Calculated values of longitudinal speed of sound, lattice parameter a and Young's modulus are given for 13 crystals of space group Fm-3m that contain oxygen. All calculations were carried out in MACE at the MACE-MPA-0+D3(BJ) level.

```
crystal    longitudinal speed of sound (km/s)   a (Å)  Young's modulus (GPa)
RbLiTa2O6                               6.936  7.9951                 288.05
BaSrTi2O6                               7.743  7.9284                 282.20
BaCaTi2O6                               8.185  7.8802                 280.13
Sr2HfGeO6                               6.699  7.9123                 263.27
SrTi2SnO6                               7.748  7.8429                 260.37
SrTi2PbO6                               6.937  7.8696                 259.43
BaSrHf2O6                               6.218  8.3032                 254.94
BaSrZr2O6                               7.045  8.4082                 227.28
Sr2ScNbO6                               7.348  8.1424                 225.43
BaCaZr2O6                               7.346  8.3742                 222.04
Ba2GdSbO6                               5.696  8.5158                 186.71
Ba2BiSbO6                               5.377  8.6383                 153.40
Ba2YbSbO6                               4.875  8.4931                 138.11
```

The lattice parameters a range from 7.8429 Å for SrTi2SnO6 to 8.6383 Å for Ba2BiSbO6. An inverse relation between Young's modulus and lattice parameter a is observed: a higher Young's modulus mostly goes with a smaller lattice parameter a.

A counterexample is RbLiTa2O6, whose Young's modulus (288.05 GPa) is higher than that of SrTi2SnO6 (260.37 GPa) but whose lattice parameter a (7.9951 Å) is larger than the value for SrTi2SnO6 (7.8429 Å). No steady trend of the lattice parameter a is observed on going down the group in BaSrTi2O6 7.9284 Å, BaSrZr2O6 8.4082 Å, BaSrHf2O6 8.3032 Å. The 3 crystals that contain antimony have a mean lattice parameter a of 8.5491 Å, against 8.0656 Å for the rest.